Films with (110) faces: electron affinity and minimum direct gap

The table below lists 12 films with (110) faces with their electron affinity and minimum direct gap, all calculated with PBE0@PBE in GPAW. The crystal structures used here had been relaxed beforehand with LDA.

```
crystal         crystal structure                     film  electron affinity (eV)  minimum direct gap (eV)
In5Sb3P2(110)                   –   11 Å, P at the surface                   3.933                     1.44
In5Bi2Sb3(110)                  –  11 Å, Bi at the surface                   3.103                     1.68
GaSb(110)             zinc blende                   17.1 Å                   3.403                     1.94
InSb(110)                       –   9 Å, Sb at the surface                   3.248                     2.06
ZnGeAs2(110)                I-42d                    7.9 Å                   4.029                     2.21
InP(110)              zinc blende                   12.4 Å                   3.458                     2.49
CsTl2Cl3(110)                   –   8 Å, Tl at the surface                   3.180                     4.49
Si4SeO7(110)                    –  12 Å, Se at the surface                   3.243                     4.59
Ta2O5(110)                   Cmmm                   11.0 Å                   3.099                     5.53
CsCl(110)                       –   8 Å, Cs at the surface                   0.489                     6.32
SiO2(110)                       –   12 Å, O at the surface                   2.998                     6.67
CaF2(110)                fluorite                   15.1 Å                   0.481                     8.38
```

Among these crystals, CaF2(110) has the largest minimum direct gap, at 8.38 eV, and In5Sb3P2(110) the smallest minimum direct gap, at 1.44 eV. Crystals with a larger electron affinity mostly have a smaller minimum direct gap, although this is a tendency rather than a strict rule. Not every pair follows this. Although InP(110) has a larger electron affinity than In5Bi2Sb3(110) (3.458 eV against 3.103 eV), its minimum direct gap is larger (2.49 eV against 1.68 eV).